### Films that contain oxygen: ionisation energy and electron affinity

This table covers 13 films that contain oxygen. For each, it gives the ionisation energy and electron affinity. We calculated them with PBE+D3 in CP2K.

```
crystal        crystal structure                    film  ionisation energy (eV)  electron affinity (eV)
CuBiTeO(100)              P4/nmm                   8.0 Å                     3.8                   3.687
MgZnO2(110)                    –  8 Å, Zn at the surface                     4.5                   3.339
LaLuO3(11-20)               P3m1                   3.8 Å                     4.4                   1.550
AlNO4(100)                   I-4                   9.2 Å                     7.3                   4.579
SnO2(0001)                P3_221                   6.3 Å                     7.6                   6.250
GeSnO4(010)                 Cmmm                   6.6 Å                     7.7                   6.602
Bi2SO2(100)               I4/mmm                   3.8 Å                     5.1                   3.554
TeO2(001)               P4_32_12                   7.4 Å                     6.7                   3.742
Cd2As2O7(110)               C2/m                  11.1 Å                     7.2                   5.426
MgCdO2(001)                    –  8 Å, Cd at the surface                     2.8                   2.510
Al2O3(100)                  C2/m                  17.4 Å                     6.8                   2.441
LaCuSeO(100)              P4/nmm                   4.1 Å                     4.1                   2.862
GeO2(001)               P4_12_12                   7.2 Å                     7.9                   5.846
```

In this table, the ionisation energy of GeO2(001) is the highest, at 7.9 eV. That of MgCdO2(001) is the lowest, at 2.8 eV. In most cases, a higher ionisation energy comes with a larger electron affinity. An exception is Al2O3(100). Its ionisation energy of 6.8 eV is higher than the 3.8 eV of CuBiTeO(100). Its electron affinity of 2.441 eV is smaller than the 3.687 eV of CuBiTeO(100).